## Crystals of space group P-3m1: volume per atom and density

Given: the volume per atom and density of 13 crystals of space group P-3m1, as calculated with PBEsol in GPAW 26.7.0. The formula alone fixes the mean atomic mass, so it is not a result of the calculations.

| crystal | volume per atom (Å³) | density (g/cm³) | mean atomic mass (u) |
|---|---|---|---|
| BaHfP2O8 | 15.05 | 4.7 | 42 |
| Cs2HfF6 | 19.28 | 5.3 | 62 |
| TiVCrN3 | 8.77 | 6.1 | 32 |
| Al3CoNi2 | 11.66 | 6.1 | 43 |
| Sn3Te2Se | 29.23 | 6.5 | 115 |
| Zr2HfSe6 | 22.61 | 6.8 | 93 |
| Ga3Ni2 | 13.61 | 8.0 | 65 |
| Ce2HfO6 | 12.32 | 8.3 | 62 |
| Pb3TeSe2 | 29.84 | 8.4 | 151 |
| Hg2SnTe2Se | 26.62 | 8.9 | 142 |
| ZrRu2N3 | 10.04 | 9.2 | 56 |
| ZrTaC2 | 11.77 | 10.4 | 74 |
| Hf2TeN2 | 16.04 | 10.6 | 103 |

The volume per atom ranges from 8.77 Å³ for TiVCrN3 to 29.84 Å³ for Pb3TeSe2. Crystals with a larger volume per atom mostly have a higher mean atomic mass.

An exception: BaHfP2O8 has a larger volume per atom than ZrTaC2 (15.05 Å³ against 11.77 Å³), and still its mean atomic mass of 42 u is lower than that of ZrTaC2, 74 u. Split the table: 4 crystals contain selenium, with a mean volume per atom of 27.07 Å³. The others average 13.17 Å³.